## Density and volume per atom of crystals that contain carbon: calculated values

Using GPAW 26.7.0 and PBEsol+D3, we determined the density and volume per atom of 9 crystals that contain carbon. The table summarizes these results. The column for mean atomic mass followed from the composition alone and did not depend on the calculations.

```
crystal          density (g/cm³)  mean atomic mass (u)  volume per atom (Å³)
TiC (rock salt)             5.09                    30                  9.76
WC (WC type)               15.97                    98                 10.18
SiC (wurtzite)              3.23                    20                 10.32
Ta2CN (P4/mmm)             15.26                    97                 10.55
HfC (NiAs type)            13.07                    95                 12.10
HfC (rock salt)            13.05                    95                 12.12
ZrC (NiAs type)             6.87                    52                 12.47
ZrC (rock salt)             6.86                    52                 12.49
CaC2 (I4/mmm)               2.33                    21                 15.22
```

Across the table, the mean atomic mass and the density mostly increased together. One deviation concerned CaC2 and SiC. Although CaC2 had the higher mean atomic mass, with 21 u against 20 u, its density (2.33 g/cm³) was lower than that of SiC (3.23 g/cm³). Although its atoms were heavier, CaC2 was the less dense of the two, because they took up more room (15.22 Å³ per atom against 10.32 Å³ for SiC). Since density is the mean atomic mass divided by the volume per atom, this accounted for the difference. Along the series TiC 5.09 g/cm³, ZrC (rock salt) 6.86 g/cm³, HfC (rock salt) 13.05 g/cm³, in which one element was replaced by the next one down its group, the density rose at every step.